Below are 15 films that contain aluminium with their electron affinity and ionisation energy. All values come from PBE calculations run in GPAW. Before these calculations, all structures had been relaxed with PBEsol.

| crystal | crystal structure | film | electron affinity (eV) | ionisation energy (eV) |
|---|---|---|---|---|
| AlGa2As2P(11-20) | P3m1 | 7.9 Å | 4.117 | 5.2 |
| Al3AsP2(010) | Imm2 | 5.9 Å | 5.074 | 5.2 |
| Al2GaP3(010) | Imm2 | 5.8 Å | 4.914 | 5.5 |
| GaAlP2(100) | Pmn2_1 | 7.7 Å | 3.701 | 5.6 |
| Al2GaInS6(010) | Cm | 3.7 Å | 3.820 | 5.3 |
| AlGaB2N4(010) | Cm | 5.7 Å | 2.861 | 5.4 |
| YAl2InN4(010) | – | 12 Å, Y at the surface | 2.099 | 3.0 |
| Al3SbAs2(11-20) | P3m1 | 6.2 Å | 5.021 | 5.1 |
| LiAlO2(11-20) | R-3m | 4.2 Å | 2.680 | 5.2 |
| Al4Ga2Sb3As3(11-20) | – | 9 Å, As at the surface | 4.095 | 4.9 |
| Al2CO(11-20) | R3m | 9.7 Å | 4.742 | 4.9 |
| Al3In2P5(100) | Imm2 | 8.0 Å | 4.165 | 5.6 |
| Al2GaSb3(11-20) | P3m1 | 8.7 Å | 3.885 | 4.6 |
| Al2GaAsP2(010) | Imm2 | 11.7 Å | 4.301 | 5.3 |
| Al4GaAs5(100) | I-4 | 18.0 Å | 4.188 | 4.8 |

In this set, the electron affinity does not follow the ionisation energy in any clear way. Among the 6 crystals that contain arsenic, the electron affinity averages 4.466 eV. The other crystals average 3.652 eV.